Using VASP with PBEsol, I obtained distance to the site's neighbours and maximum gap near the Fermi level for 11 point defects in crystals that contain tungsten. These are listed in the table.

| crystal | crystal structure | defect | mean distance to neighbours (Å) | max. gap near the Fermi level (eV) |
|---|---|---|---|---|
| K2WO4 | C2/m | Mo-doped, cell of 28 atoms | 1.7742 | 4.48 |
| SrWO4 | I4_1/a | Mo-doped, cell of 24 atoms | 1.7782 | 3.93 |
| WS2 | – | 8.33% V, sheet | 2.3492 | 1.70 |
| WPbO4 | P2_13 | Te-doped, cell of 24 atoms | 1.8402 | 2.48 |
| HfWO5 | Pmc2_1 | 5% P | 2.4488 | 1.06 |
| WO2 | – | 7.14% P, sheet | 2.4118 | 1.20 |
| MgZnW2O8 | P2 | Mo-doped, cell of 24 atoms | 1.9429 | 2.77 |
| Na2WSnO6 | R-3 | Nb-doped, cell of 40 atoms | 1.9638 | 2.76 |
| Ba2MgWO6 | Fm-3m | Cu-doped, cell of 40 atoms | 2.1034 | 1.48 |
| Cu2WS4 | – | 6.25% As, sheet | 2.3898 | 1.11 |
| WO3 | P6/mmm | 16.7% Nb | 1.9583 | 0.63 |

Of all the crystals, Mo-doped K2WO4 has the largest maximum gap near the Fermi level, at 4.48 eV, and WO3 with 16.7% Nb has the smallest, at 0.63 eV. Sorting by maximum gap near the Fermi level shows a tendency: the crystals with a larger maximum gap near the Fermi level mostly have a smaller distance to the site's neighbours. This does not hold for WS2 with 8.33% V and WO3 with 16.7% Nb. Although WS2 with 8.33% V has the larger maximum gap near the Fermi level (1.70 eV against 0.63 eV), its distance to the site's neighbours of 2.3492 Å is larger than that of WO3 with 16.7% Nb, 1.9583 Å.